# Crystals of space group P4/mbm that contain oxygen: net spin moment per atom and formation energy

The net spin moment per atom and formation energy of 6 crystals of space group P4/mbm that contain oxygen were computed at the PBE level with VASP. The table below collects the results. The column for mean atomic mass was derived from the chemical formula, not calculated. Whether each of these crystals can actually be made was not shown by the calculations. Some of them exist only on paper.

| crystal | net moment per atom (μB) | formation energy (eV/atom) | mean atomic mass (u) |
|---|---|---|---|
| Sr2HfRuO6 | 0.199 | −2.60 | 55.1 |
| Sr2ZrRuO6 | 0.198 | −2.55 | 46.4 |
| Sr2TiRuO6 | 0.175 | −2.50 | 42.0 |
| Sr2RuSnO6 | 0.197 | −1.99 | 49.1 |
| Sr2NiTeO6 | 0.048 | −1.78 | 45.8 |
| NbRuPb2O6 | 0.098 | −1.59 | 70.4 |

- Sr2HfRuO6 had the largest net spin moment per atom in the table (0.199 μB), and Sr2NiTeO6 had the smallest net spin moment per atom (0.048 μB).
- As a tendency, the net spin moment per atom was smaller for crystals with a higher formation energy.
- Sr2RuSnO6 was an exception when compared with Sr2TiRuO6. Its formation energy was higher, −1.99 eV/atom against −2.50 eV/atom, and yet its net spin moment per atom was larger, 0.197 μB against 0.175 μB.
- For Sr2TiRuO6 0.175 μB, Sr2ZrRuO6 0.198 μB, Sr2HfRuO6 0.199 μB, in which one element moved down its group, the net spin moment per atom went up at every step.